The following table presents the band gap, electron affinity and ionisation energy of 13 films with (10-10) faces, as calculated with HSE06 using VASP 6.6.1. Prior to these calculations, the structures were relaxed with PBE.

```
crystal            crystal structure             film  band gap (eV)  electron affinity (eV)  ionisation energy (eV)
MgO(10-10)                  P6_3/mmc           15.2 Å            4.5                     1.9                     6.4
LiCl(10-10)                 wurtzite           13.6 Å            7.1                     1.4                     8.5
Li3Bi(10-10)                P6_3/mmc            8.3 Å            0.4                     3.4                     3.8
Al6As5P(10-10)                  P31m           18.1 Å            2.2                     3.6                     5.8
CdTe(10-10)                 wurtzite           16.2 Å            1.8                     3.9                     5.8
LiI(10-10)                  wurtzite           11.9 Å            5.4                     1.9                     7.3
HgS(10-10)                    P6_3mc            7.4 Å            1.3                     4.8                     6.1
InSb(10-10)                 wurtzite            8.1 Å            1.3                     3.7                     5.0
AlP(10-10)                  wurtzite           10.1 Å            2.6                     3.6                     6.2
SnPb2Te2Se(10-10)              P-3m1           11.8 Å            0.8                     3.9                     4.7
Si(10-10)                        R-3  8.9 Å, H-capped            1.4                     3.6                     5.0
ScAlN2(10-10)                   R-3m            5.3 Å            1.7                     3.4                     5.1
MgZnSe2(10-10)                P6_3mc            3.6 Å            3.5                     3.1                     6.6
```

A higher ionisation energy is, for the most part, accompanied by a larger band gap. HgS(10-10) and ScAlN2(10-10) do not follow the tendency. The ionisation energy is 6.1 eV for HgS(10-10) and 5.1 eV for ScAlN2(10-10), so higher for HgS(10-10), while the band gap of HgS(10-10) (1.3 eV) is smaller than that of ScAlN2(10-10) (1.7 eV). Taken as a group, the 3 crystals that contain lithium reach a mean band gap of 4.3 eV. The mean for the rest of the table is 2.1 eV. The values of the band gap span the interval between 0.4 eV, found for Li3Bi(10-10), and 7.1 eV, found for LiCl(10-10).